Calculated effective electron mass, minimum direct gap and effective hole mass for crystals of three elements

For 9 crystals of three elements I calculated the effective electron mass, minimum direct gap and effective hole mass with SCAN, using GPAW, and collected the results in the table below. The crystal structures were relaxed beforehand with r2SCAN, not with the method used for these values. The mean atomic mass column needs no calculation at all, since the formula fixes it.

| crystal | structure | electron mass (mₑ) | minimum direct gap (eV) | hole mass (mₑ) | mean atomic mass (u) |
|---|---|---|---|---|---|
| ZnBeS2 | P-4m2 | 0.407 | 3.6 | 0.5 | 35 |
| Zr3SiO8 | Immm | 1.310 | 3.0 | 1.7 | 36 |
| SiSn3O8 | Immm | 0.247 | 2.2 | 1.4 | 43 |
| LuAlO3 | P6_3/mmc | 0.373 | 4.5 | 1.2 | 50 |
| Hf2TiO6 | P-3m1 | 2.212 | 2.4 | 0.7 | 56 |
| LuGaO3 | P6_3/mmc | 0.323 | 3.2 | 1.2 | 59 |
| ZrHf2O6 | P-3m1 | 1.059 | 4.2 | 0.7 | 60 |
| LaTaO4 | Cmmm | 0.788 | 3.2 | 1.3 | 64 |
| ZnPbS2 | P-4m2 | 0.358 | 1.8 | 0.6 | 84 |

If you sort by minimum direct gap, LuAlO3 comes out on top with 4.5 eV and ZnPbS2 at the bottom with 1.8 eV. In this table I can't see any clear relation between minimum direct gap and mean atomic mass.